## Computed values of formation energies: crystals that contain tin

Listed below are 10 crystals that contain tin with their formation energies, as obtained from PBEsol calculations in GPAW. The mean atomic mass is not a calculated result. It follows from the chemical formula.

| crystal | structure | formation energy (eV/atom) | mean atomic mass (u) |
|---|---|---|---|
| K2WSnO6 | P4/mmm | -1.9763 | 47.7 |
| ZrSn3C4 | P-43m | 0.5717 | 61.9 |
| GeSnS2 | R-3m | -0.3687 | 63.9 |
| Si4GeSn3 | Cm | 0.1008 | 67.6 |
| SiSnPbC | Pmm2 | 0.4003 | 91.5 |
| CuPdSn2 | P3m1 | -0.3146 | 101.8 |
| GeSn3 | P-4m2 | 0.0316 | 107.2 |
| NiSn8Sb | C222 | -0.0448 | 113.0 |
| Ni3Au3Sn2 | Pmm2 | -0.0327 | 125.6 |
| Hf4Tl2Sn | Cmmm | -0.0230 | 177.3 |

Between mean atomic mass and formation energy there is no evident correlation here. K2WSnO6 has the lowest formation energy in the table, at -1.9763 eV/atom. The highest formation energy, 0.5717 eV/atom, is found for ZrSn3C4.